# Point defects in crystals that contain selenium: maximum atomic spin moment and gap between filled and empty levels

The table lists the maximum atomic spin moment and gap between filled and empty levels of 9 point defects in crystals that contain selenium, calculated with HSE06 in VASP. The crystal structures were relaxed beforehand with PBEsol.

```
crystal   crystal structure                            defect  max. spin moment of an atom (μB)  gap between filled and empty levels (eV)
PbSe              rock salt        In-doped, cell of 32 atoms                              0.26                                      0.00
RbKSe3                   P1        As-doped, cell of 30 atoms                              0.26                                      0.82
Cs2Se                  Pnma  H interstitial, cell of 25 atoms                              0.20                                      1.34
CdSe            zinc blende        In-doped, cell of 32 atoms                              0.07                                      0.00
Sn3Se2S4                  –  P-doped, sheet, cell of 27 atoms                              0.21                                      0.44
ZnSe2                  Pa-3        Cl-doped, cell of 24 atoms                              0.47                                      0.40
Rb4TiSe4              P-43m      Rb vacancy, cell of 35 atoms                              0.27                                      0.28
PtSe2                     –                   14.3% In, sheet                              0.06                                      0.43
WSeS                      –  N-doped, sheet, cell of 36 atoms                              0.24                                      0.71
```

Here maximum atomic spin moment and gap between filled and empty levels vary without a clear connection.